The table below gives the lattice parameter a and shear modulus of 17 crystals of space group P3m1 that contain hydrogen, calculated with PET-OMAD-S in UPET.

```
crystal,a (Å),shear modulus (GPa)
CaGeBH,3.64,76.47
CaGaSiH,4.05,38.71
CaGaGeH,4.10,33.43
CaAlSiH,4.12,38.34
SrGaSiH,4.15,38.60
SrGaGeH,4.20,32.96
SrAlSiH,4.20,40.44
SrAlGeH,4.23,37.56
BaGaSiH,4.26,36.01
BaAlSiH,4.30,36.76
BaGaGeH,4.31,30.56
CaGaSnH,4.33,25.58
BaAlGeH,4.33,35.46
RbGaSbH,4.36,15.77
SrGaSnH,4.43,27.67
SrAlSnH,4.48,28.93
BaGaSnH,4.53,26.14
```

The lattice parameter a ranges from 3.64 Å for CaGeBH to 4.53 Å for BaGaSnH. Crystals with a higher shear modulus tend to have a smaller lattice parameter a. One exception is SrAlGeH. Its shear modulus of 37.56 GPa is higher than the 33.43 GPa of CaGaGeH, but its lattice parameter a, 4.23 Å, is larger than that of CaGaGeH, 4.10 Å. Replacing one element by the next in its group raises the lattice parameter a every time in this series: SrGaSiH 4.15 Å, SrGaGeH 4.20 Å, SrGaSnH 4.43 Å. The 4 crystals that contain tin have a mean lattice parameter a of 4.44 Å, while the others have a mean of 4.17 Å.